Table of surface energy relative to the bulk and H2, minimum direct gap and ionisation energy for films that contain silicon

The table lists the calculated surface energy relative to the bulk and H2, minimum direct gap and ionisation energy of 12 films that contain silicon, obtained with PBE in GPAW.

```
crystal         crystal structure              film  surface energy against bulk and H2 (J/m²)  minimum direct gap (eV)  ionisation energy (eV)
SiGe2Sn(11-20)                R3m   4.2 Å, H-capped                                      0.253                     1.97                    5.01
SiGe(11-20)                   R3m   6.0 Å, H-capped                                      0.230                     1.46                    4.75
Si2Ge(001)                   C2/c  16.2 Å, H-capped                                      0.157                     0.68                    4.42
SiC(10-10)               wurtzite   5.4 Å, H-capped                                     −0.060                     3.47                    5.06
SiGe5(010)                   Imm2  12.1 Å, H-capped                                      0.355                     1.00                    4.43
Si4GeSn(010)                 Imm2   4.0 Å, H-capped                                      0.189                     1.53                    4.81
Si3Ge(010)                 P2_1/m   7.8 Å, H-capped                                      0.188                     1.95                    4.86
Si3Sn(11-20)                 P3m1   4.1 Å, H-capped                                      0.133                     2.97                    5.50
Si2Sn(100)                  I-4m2   4.1 Å, H-capped                                      0.202                     1.33                    4.86
SiGe2(100)                  I-4m2   8.0 Å, H-capped                                      0.272                     1.23                    4.57
Si3Ge2(100)                  C2/m  11.4 Å, H-capped                                      0.300                     1.07                    4.68
Si5Ge(100)                   Imm2   7.8 Å, H-capped                                      0.169                     1.21                    4.73
```

Where the ionisation energy is higher, the minimum direct gap is mostly larger as well. Compared with Si4GeSn(010), Si2Sn(100) has the higher ionisation energy (4.86 eV against 4.81 eV), yet its minimum direct gap is smaller, at 1.33 eV against 1.53 eV. Averaged over the 9 crystals that contain germanium, the minimum direct gap is 1.34 eV. The remaining crystals average 2.59 eV.